**Films with (010) faces and their calculated mean nearest-neighbour distance, surface energy and ionisation energy**

For 7 films with (010) faces, the mean nearest-neighbour distance, surface energy and ionisation energy were calculated with r2SCAN, using VASP, and are collected in the table that follows.

| crystal | crystal structure | film | mean nearest-neighbour distance (Å) | surface energy (J/m²) | ionisation energy (eV) |
|---|---|---|---|---|---|
| Ga3AlN4(010) | Cm | 4.7 Å | 1.85 | 2.2 | 5.70 |
| ZrTiO4(010) | P2_1/m | 3.8 Å | 1.86 | 0.5 | 7.89 |
| Ga3In2As5(010) | Cm | 4.1 Å | 2.44 | 0.5 | 5.40 |
| Si2GeN4(010) | P2_1/m | 7.4 Å | 1.70 | 2.7 | 6.02 |
| GaInTeS2(010) | Imm2 | 7.5 Å | 2.43 | 0.4 | 5.38 |
| ZrGeO4(010) | Cmmm | 6.7 Å | 1.90 | 1.0 | 7.82 |
| HfTiS4(010) | Cmmm | 16.8 Å | 2.38 | 0.3 | 6.45 |

A higher surface energy is generally accompanied by a smaller mean nearest-neighbour distance in this table. One exception is Ga3In2As5(010). Its surface energy of 0.5 J/m² exceeds the 0.3 J/m² of HfTiS4(010), while its mean nearest-neighbour distance, at 2.44 Å, is larger than that of HfTiS4(010), at 2.38 Å. The highest surface energy in the table belongs to Si2GeN4(010) (2.7 J/m²), the lowest to HfTiS4(010) (0.3 J/m²).